9 crystals of three elements are listed below with their minimum direct gap and effective hole mass. All values were calculated with AM05 in VASP 6.6.1. The crystal structures were relaxed beforehand with r2SCAN.

```
crystal   structure  minimum direct gap (eV)  hole mass (mₑ)
PaYO4      I4_1/amd                    3.092           1.107
Ag3AsO3         R3c                    2.055           1.060
Li3SbS4       I-43m                    1.888           0.742
Al3AsP2       P-4m2                    1.415           0.328
Rb3W2Cl9   P6_3/mmc                    1.249           1.748
B6AsN5           Cm                    1.153           0.293
AlIn5P6          Cm                    0.919           0.169
TlCu7O4        C2/m                    0.620           0.546
Cd4Te3S          Cm                    0.371           0.159
```

- Rb3W2Cl9 has the largest effective hole mass in the table (1.748 mₑ), and Cd4Te3S has the smallest effective hole mass (0.159 mₑ).
- In most cases, the effective hole mass is larger where the minimum direct gap is larger.
- Ag3AsO3 has a larger minimum direct gap than Rb3W2Cl9 (2.055 eV against 1.249 eV). Its effective hole mass is nevertheless smaller: 1.060 mₑ against 1.748 mₑ.
- Likewise, B6AsN5 has a larger minimum direct gap than TlCu7O4 (1.153 eV, 0.620 eV), and still its effective hole mass of 0.293 mₑ is smaller than the 0.546 mₑ found for TlCu7O4.